# Worked example: minimum direct gap and effective electron mass of crystals that contain nitrogen

The minimum direct gap and effective electron mass of 10 crystals that contain nitrogen appear in the table that follows. They come from calculations with optB88-vdW, carried out in SIESTA. The crystal structures had been relaxed beforehand with r2SCAN. The mean atomic mass listed here is fixed by the formula and is not part of the computed data.

```
crystal     structure  mean atomic mass (u)  minimum direct gap (eV)  electron mass (mₑ)
Ba2AuN            R3m                 121.4                      1.0                0.24
Y6ScInN8         C2/m                  50.3                      0.7                0.27
YSc2In2N5        Imm2                  47.8                      1.0                0.29
YScAlN3          C2/m                  33.8                      1.2                0.30
Y2Sc2InN5        C2/m                  45.3                      1.3                0.36
YScInN3          C2/m                  48.5                      1.1                0.39
YScGaN3          C2/m                  40.9                      1.1                0.39
Sc2Ga2InN5       C2/m                  41.4                      2.0                0.55
Sc2Al2InN5       C2/m                  32.9                      2.0                0.57
Si5GeN8           I-4                  23.2                      3.9                0.64
```

The effective electron mass and the minimum direct gap broadly rise together: the crystals with a larger effective electron mass are, for the most part, those with a larger minimum direct gap. This does not hold for every pair. Although the effective electron mass of YScInN3 (0.39 mₑ) is larger than that of YScAlN3 (0.30 mₑ), the minimum direct gap of YScInN3 is smaller: 1.1 eV against 1.2 eV. Averaged over the 6 crystals that contain yttrium, the minimum direct gap comes to 1.1 eV, compared with 2.2 eV for the rest. The minimum direct gap is largest for Si5GeN8 (3.9 eV) and smallest for Y6ScInN8 (0.7 eV).